### Table of work function and mean nearest-neighbour distance for films that contain copper

Below are calculated values of work function and mean nearest-neighbour distance for 13 films that contain copper. All calculations used PBEsol in the unnamed code.

| crystal | crystal structure | film | work function (eV) | mean nearest-neighbour distance (Å) |
|---|---|---|---|---|
| Th2Cu(101) | – | 9 Å, Cu at the surface | 3.3 | 2.87 |
| ZrTaCu(100) | I4mm | 8.6 Å | 3.9 | 2.70 |
| Cu2Sn3(0001) | P6_3/mmc | 6.3 Å | 4.1 | 2.64 |
| Cu3Sn2Bi(10-10) | – | 11 Å, Bi at the surface | 4.2 | 2.56 |
| CoCuSn2(11-20) | P-3m1 | 4.0 Å | 4.5 | 2.50 |
| Al6Cu3Ir(11-20) | P3m1 | 6.2 Å | 4.6 | 2.46 |
| Al6CoNiCu2(11-20) | P3m1 | 6.1 Å | 4.7 | 2.39 |
| AlCu(100) | – | 11 Å, Al at the surface | 4.7 | 2.54 |
| Mg3Cd2Cu20P10(001) | – | 9 Å, Cd at the surface | 4.8 | 2.30 |
| Ni2Cu3(10-11) | R-3m | 8.6 Å | 4.8 | 2.42 |
| NiCu2Pt(010) | Cm | 4.0 Å | 4.8 | 2.44 |
| NiCu(10-10) | R-3m | 5.0 Å | 4.8 | 2.41 |
| GaCuO2(10-10) | R-3m | 4.3 Å | 5.5 | 1.83 |

- The work function ranges from 3.3 eV for Th2Cu(101) to 5.5 eV for GaCuO2(10-10).
- Sorting by mean nearest-neighbour distance shows a tendency: a larger mean nearest-neighbour distance is usually paired with a smaller work function.
- NiCu2Pt(010) departs from the tendency relative to Al6CoNiCu2(11-20): a larger mean nearest-neighbour distance (2.44 Å against 2.39 Å) with a larger work function (4.8 eV against 4.7 eV).